SevenNet-l3i5 calculations performed in SevenNet 0.13.0 provide the elastic constant C44 and longitudinal speed of sound of the 13 crystals that contain aluminium collected here.

```
crystal,structure,C44 (GPa),longitudinal speed of sound (km/s)
AlInSe3,R32,13.2,4.1
Ta3Al3N8,P-6,36.8,5.3
Lu3AlO6,R-3,70.8,5.6
Al3Ni2Ru,P-3m1,41.8,6.1
V2ZnAl,P4/mmm,90.3,6.2
La3Al2RuO9,P4/mmm,49.9,6.4
Sr2TaAlO6,P4/mcc,103.4,6.7
ZrHfAlN3,P3m1,104.8,6.8
LaAlO3,cubic perovskite,140.4,7.4
Al2GaInO6,P-3m1,109.9,7.6
LaScAl2O6,Fm-3m,133.2,8.2
Sc2TiAlO6,P4/mmm,69.7,8.6
Sc3Al4GaO12,R3,94.7,8.7
```

A higher longitudinal speed of sound is, for most entries, accompanied by a higher elastic constant C44. Sc2TiAlO6 and Sr2TaAlO6 run counter to this tendency. With 8.6 km/s, Sc2TiAlO6 has a higher longitudinal speed of sound than Sr2TaAlO6 with 6.7 km/s, but a lower elastic constant C44: 69.7 GPa compared with 103.4 GPa.

These calculations say nothing about whether all of the crystals can be made, and some exist only on paper.